## Point defects in crystals that contain molybdenum: change in volume per atom, distance to the site's neighbours and density of states near the Fermi level

Using VASP with PBE, we calculated the change in volume per atom, distance to the site's neighbours and density of states near the Fermi level of 10 point defects in crystals that contain molybdenum. The table summarises these values.

```
crystal   crystal structure                      defect  change in volume (%)  mean distance to neighbours (Å)  DOS within 0.4 eV of the Fermi level (states/eV per atom)
WMoN2                  P3m1                     11.1% V                 -0.39                           1.9648                                                      0.709
Ta2NbMo4               Fmm2                       25% W                  0.23                           2.9693                                                      0.656
GaMo6As                Pm-3  Sn-doped, cell of 32 atoms                  1.30                           2.8383                                                      0.527
TiMo3N2                Imm2                    6.67% In                  1.98                           2.3279                                                      0.511
MoP                 WC type   S-doped, cell of 36 atoms                  0.01                           2.4584                                                      0.394
Cr3MoO8                  Pm                     12.5% N                  0.68                           1.8918                                                      0.337
TaMoN2                 P3m1                     6.25% C                  0.36                           2.1842                                                      0.315
MoP2                 Cmc2_1  Sn-doped, cell of 36 atoms                  1.94                           2.4323                                                      0.228
W2MoSi6                Fmmm  Nb-doped, cell of 27 atoms                  0.81                           2.6454                                                      0.179
WMoSi4               P4/mmm  Mn-doped, cell of 24 atoms                 -1.52                           2.5840                                                      0.166
```

The change in volume per atom does not follow the density of states near the Fermi level in any clear way across this table. Among these crystals, WMoN2 with 11.1% V has the highest density of states near the Fermi level, at 0.709 states/eV per atom, and Mn-doped WMoSi4 the lowest density of states near the Fermi level, at 0.166 states/eV per atom.